# Films with (11-20) faces: ionisation energy, electron affinity and band gap

The following table gives ionisation energy, electron affinity and band gap for 8 films with (11-20) faces. Each value is a calculated one. The method is PBE, and the program is SIESTA. Before these calculations, the structures were relaxed with a different method, PBEsol.

| crystal | crystal structure | film | ionisation energy (eV) | electron affinity (eV) | band gap (eV) |
|---|---|---|---|---|---|
| Al2SbP(11-20) | R3m | 10.3 Å | 4.770 | 4.39 | 0.4 |
| CsVBr3(11-20) | P6_3/mmc | 7.5 Å | 2.978 | 2.34 | 0.6 |
| Ca2NCl(11-20) | R-3m | 5.4 Å | 2.036 | 1.34 | 0.7 |
| TiSiC2(11-20) | R3m | 9.5 Å | 3.933 | 3.17 | 0.8 |
| Cd2Pb3Te4Se(11-20) | R-3m | 4.4 Å | 4.821 | 3.63 | 1.2 |
| Ge(11-20) | P6_3/mmc | 8.0 Å, H-capped | 4.588 | 2.97 | 1.6 |
| CuAgI2(11-20) | P3m1 | 10.8 Å | 5.015 | 3.24 | 1.8 |
| GaAlAs2(11-20) | R3m | 4.0 Å | 5.328 | 3.55 | 1.8 |

The ionisation energy tends to follow the electron affinity. When the electron affinity is larger, the ionisation energy is mostly higher. An exception is Al2SbP(11-20). Its electron affinity of 4.39 eV is larger than the 3.24 eV of CuAgI2(11-20). Its ionisation energy of 4.770 eV is lower than the 5.015 eV of CuAgI2(11-20). Al2SbP(11-20) has the largest electron affinity in the table, 4.39 eV. Ca2NCl(11-20) has the smallest, 1.34 eV.